Outward shift of the neighbours, maximum shift of a host atom and defect formation energy of nitrogen vacancies

Using VASP 6.6.1 with r2SCAN, we computed the outward shift of the neighbours, maximum shift of a host atom and defect formation energy of 8 nitrogen vacancies. The table gives the values.

```
crystal    crystal structure                                               defect  mean outward shift of neighbours (Å)  max. shift of a host atom (Å)  defect formation energy (eV)
GaIn3AsN3               P3m1           N vacancy (next to 4 In), cell of 31 atoms                                 -0.19                           0.75                         0.948
Ge3Sn3N8                 P-6  N vacancy (next to 2 Ge and 1 Sn), cell of 27 atoms                                 -0.13                           0.42                         1.917
ScAlN2                P4/mmm  N vacancy (next to 4 Al and 2 Sc), cell of 31 atoms                                  0.07                           0.25                         3.780
Ge3N4                   P31c            N vacancy (site 3 of 4), cell of 27 atoms                                 -0.09                           0.22                         3.056
Al3Ga3PN5               P3m1            N vacancy (site 5 of 5), cell of 35 atoms                                 -0.07                           0.10                         3.898
Al2GaN3                P-3m1  N vacancy (next to 3 Al and 3 Ga), cell of 23 atoms                                 -0.02                           0.09                         4.736
Sc3InN4                 Pmmm            N vacancy (site 1 of 3), cell of 31 atoms                                  0.08                           0.09                         4.503
YSc2N3                 P-3m1           N vacancy (next to 6 Sc), cell of 23 atoms                                  0.07                           0.07                         4.046
```

- Crystals with a higher defect formation energy mostly had a smaller maximum shift of a host atom, though not in every case.
- Comparing the N vacancy in Al2GaN3 with the N vacancy in YSc2N3 gave an exception. The N vacancy in Al2GaN3 had a higher defect formation energy, 4.736 eV against 4.046 eV, and still a maximum shift of a host atom that was larger, 0.09 Å against 0.07 Å.
- Of the crystals in the table, the N vacancy in GaIn3AsN3 had the largest maximum shift of a host atom (0.75 Å) and the N vacancy in YSc2N3 the smallest maximum shift of a host atom (0.07 Å).

All defects were treated as neutral. Their energies refer to atoms exchanged with the pure elements.